## Films with (111) faces: calculated mean nearest-neighbour distance and surface energy

For 15 films with (111) faces, the mean nearest-neighbour distance and surface energy were determined by calculation. The method was SevenNet-0 and the code was SevenNet 0.13.0.

```
crystal     crystal structure    film  mean nearest-neighbour distance (Å)  surface energy (J/m²)
LaIn3(111)         Cu3Au type   5.5 Å                                3.229                    0.5
Au(111)                   fcc  11.8 Å                                2.950                    0.7
LaPd3(111)         Cu3Au type   9.6 Å                                2.890                    0.9
Mg3Pd(111)         Cu3Au type  12.0 Å                                2.841                    0.7
Al(111)                   fcc   7.0 Å                                2.820                    0.6
AlPt3(111)         Cu3Au type   6.7 Å                                2.727                    1.5
Ru(111)                   fcc   4.4 Å                                2.669                    2.5
VZn3(111)          Cu3Au type   6.5 Å                                2.666                    1.2
NiMo3(111)         Cu3Au type   4.4 Å                                2.583                    2.0
Fe3Pt(111)         Cu3Au type   4.3 Å                                2.509                    1.5
CoCu3(111)         Cu3Au type   8.2 Å                                2.509                    1.4
Fe3Si(111)         Cu3Au type   4.1 Å                                2.470                    1.8
Co3Pt(111)         Cu3Au type   4.2 Å                                2.445                    1.5
W(111)                    bcc   3.6 Å                                2.359                    4.8
CeB6(111)               Pm-3m  11.9 Å                                1.795                    1.5
```

The mean nearest-neighbour distance and the surface energy broadly move in opposite directions: where the former is larger, the latter is usually lower. One exception is Ru(111) relative to Co3Pt(111). The mean nearest-neighbour distance is 2.669 Å for Ru(111) and 2.445 Å for Co3Pt(111), but the surface energy of Ru(111), 2.5 J/m², is higher than the 1.5 J/m² of Co3Pt(111). Across the table, the surface energy spans from 0.5 J/m² in LaIn3(111) up to 4.8 J/m² in W(111).